## Computed gap between filled and empty levels, maximum shift of a host atom and outward shift of the neighbours in tellurium vacancies

For this exercise I calculated the gap between filled and empty levels, maximum shift of a host atom and outward shift of the neighbours of 12 tellurium vacancies with rev-vdW-DF2, running VASP, and collected the results in the table below.

| crystal | crystal structure | defect | gap between filled and empty levels (eV) | max. shift of a host atom (Å) | mean outward shift of neighbours (Å) |
|---|---|---|---|---|---|
| YInGe2Te5 | P3m1 | Te vacancy (next to 3 Ge and 3 Y), cell of 35 atoms | 0.00 | 0.175 | 0.03 |
| Ge2Sb2Te5 | P-3m1 | Te vacancy (next to 3 Ge and 3 Sb), cell of 35 atoms | 0.00 | 0.225 | -0.07 |
| Al2Te3 | R3 | Te vacancy (site 3 of 4), cell of 29 atoms | 0.00 | 0.384 | -0.38 |
| Ge4SnTe4Se | R3m | Te vacancy (site 1 of 4), cell of 29 atoms | 0.00 | 0.463 | -0.19 |
| MoTeSe | P3m1 | Te vacancy (site 1 of 4), cell of 35 atoms | 0.02 | 0.037 | -0.03 |
| MoTe2 | P6_3/mmc | Te vacancy, cell of 23 atoms | 0.13 | 0.104 | -0.08 |
| WMoTe4 | P-6m2 | Te vacancy (next to 3 Mo), cell of 23 atoms | 0.14 | 0.099 | -0.08 |
| Mo2Te2SeS | P3m1 | Te vacancy (site 2 of 2), cell of 23 atoms | 0.16 | 0.092 | -0.07 |
| Mo2Te3S | P3m1 | Te vacancy (site 2 of 3), cell of 23 atoms | 0.16 | 0.117 | -0.09 |
| Sb2Te2Se | P-1 | Te vacancy (site 1 of 3), cell of 29 atoms | 0.18 | 0.433 | -0.16 |
| WTeSe | P-6m2 | Te vacancy, cell of 23 atoms | 0.33 | 0.227 | -0.18 |
| W3MoTe3Se5 | P3m1 | Te vacancy (site 1 of 3), cell of 35 atoms | 0.46 | 0.238 | -0.20 |

Crystals with a larger maximum shift of a host atom mostly have a smaller outward shift of the neighbours. There are exceptions, such as the Te vacancy in YInGe2Te5 and the Te vacancy in WMoTe4: the Te vacancy in YInGe2Te5 has the larger maximum shift of a host atom (0.175 Å against 0.099 Å), yet its outward shift of the neighbours is larger (0.03 Å against -0.08 Å). No crystal in the table has an outward shift of the neighbours above that of the Te vacancy in YInGe2Te5 (0.03 Å) or below that of the Te vacancy in Al2Te3 (-0.38 Å).